### Crystals that contain gallium, calculated minimum direct gaps

Calculated values of minimum direct gaps for 15 crystals that contain gallium follow. Method: RPBE. Program: SIESTA. Structures had been relaxed with PBE before these calculations. The formula, not the calculation, gives the mean atomic mass.

```json
[
  {"crystal": "GaCuTeSe", "structure": "Cc", "mean atomic mass (u)": 85, "minimum direct gap (eV)": 0.3},
  {"crystal": "GaCuSe2", "structure": "I-42d", "mean atomic mass (u)": 73, "minimum direct gap (eV)": 0.2},
  {"crystal": "Ga2In3As2P3", "structure": "Imm2", "mean atomic mass (u)": 73, "minimum direct gap (eV)": 0.4},
  {"crystal": "Ga2AsP", "structure": "R3m", "mean atomic mass (u)": 61, "minimum direct gap (eV)": 1.0},
  {"crystal": "LaGa2BiO6", "structure": "P4/mmm", "mean atomic mass (u)": 58, "minimum direct gap (eV)": 2.7},
  {"crystal": "GaInN2", "structure": "I-42d", "mean atomic mass (u)": 53, "minimum direct gap (eV)": 0.5},
  {"crystal": "AlGa4P5", "structure": "I-4m2", "mean atomic mass (u)": 46, "minimum direct gap (eV)": 1.7},
  {"crystal": "GaAlP2", "structure": "R3m", "mean atomic mass (u)": 40, "minimum direct gap (eV)": 2.0},
  {"crystal": "Al3GaIn2N6", "structure": "P31m", "mean atomic mass (u)": 39, "minimum direct gap (eV)": 1.6},
  {"crystal": "Ga2O3", "structure": "C2/m", "mean atomic mass (u)": 37, "minimum direct gap (eV)": 2.1},
  {"crystal": "Ga2O3", "structure": "R-3", "mean atomic mass (u)": 37, "minimum direct gap (eV)": 2.7},
  {"crystal": "ScGaN2", "structure": "R-3m", "mean atomic mass (u)": 36, "minimum direct gap (eV)": 1.4},
  {"crystal": "YAl2GaN4", "structure": "Cmmm", "mean atomic mass (u)": 34, "minimum direct gap (eV)": 2.0},
  {"crystal": "Al2GaInO6", "structure": "R3", "mean atomic mass (u)": 33, "minimum direct gap (eV)": 3.2},
  {"crystal": "K2Li3GaO4", "structure": "P2_1/c", "mean atomic mass (u)": 23, "minimum direct gap (eV)": 3.6}
]
```

The minimum direct gap is largest for K2Li3GaO4 and smallest for GaCuSe2, at 3.6 eV and 0.2 eV. A larger minimum direct gap tends to go with a lower mean atomic mass. LaGa2BiO6 and ScGaN2 run against the tendency. LaGa2BiO6 has the larger minimum direct gap, 2.7 eV against 1.4 eV, yet the higher mean atomic mass, 58 u against 36 u. Averaged over the 5 crystals that contain oxygen, the minimum direct gap is 2.9 eV. Over the others it is 1.1 eV.